The table below lists the change in volume per atom, distance to the site's neighbours and substitution energy of 12 silicon-doped crystals, all of which I calculated with SevenNet-l3i5 in SevenNet 0.13.0.

| crystal | crystal structure | defect | change in volume (%) | mean distance to neighbours (Å) | substitution energy (eV) |
|---|---|---|---|---|---|
| TaBiSN2 | P-6m2 | Si-doped, cell of 30 atoms | -1.4 | 1.7436 | -3.27 |
| GaFe | CsCl type | Si-doped, cell of 32 atoms | -1.3 | 2.4244 | -0.53 |
| YAl3 | P6_3/mmc | Si-doped, cell of 24 atoms | -1.2 | 3.0033 | -0.31 |
| ScAl2 | cubic Laves | Si-doped, cell of 24 atoms | -1.3 | 2.6747 | -0.16 |
| LuAl2GaO6 | R3 | Si-doped, cell of 40 atoms | -0.7 | 1.8878 | 0.08 |
| GeSn | P3m1 | Si-doped, cell of 24 atoms | -0.8 | 2.4739 | 0.15 |
| CaGaGe | P6_3/mmc | Si-doped, cell of 36 atoms | -0.3 | 2.4980 | 0.16 |
| GaTe | NiAs type | Si-doped, cell of 36 atoms | -0.2 | 2.9013 | 0.87 |
| Al5GaN6 | R3 | Si-doped, cell of 48 atoms | -0.4 | 1.7846 | 0.90 |
| Y2CN2O2 | P6_3/mmc | Si-doped, cell of 42 atoms | 2.1 | 1.5803 | 2.07 |
| TiC | rock salt | Si-doped, cell of 54 atoms | 2.0 | 2.3838 | 2.60 |
| C | diamond | Si-doped, cell of 32 atoms | 4.1 | 1.7317 | 4.52 |

When I compared the change in volume per atom with the substitution energy, a larger change in volume per atom was most of the time linked to a higher substitution energy. I noticed at least one case that does not fit. With -1.2 %, the change in volume per atom of Si-doped YAl3 is larger than the -1.3 % of Si-doped ScAl2, but the substitution energy of Si-doped YAl3 is lower, at -0.31 eV against -0.16 eV. For the 3 crystals that contain carbon, I got a mean change in volume per atom of 2.7 %, compared with -0.8 % for all other crystals in the table. For the defects, which are neutral, the energies are calculated with the pure elements as the source and sink of atoms.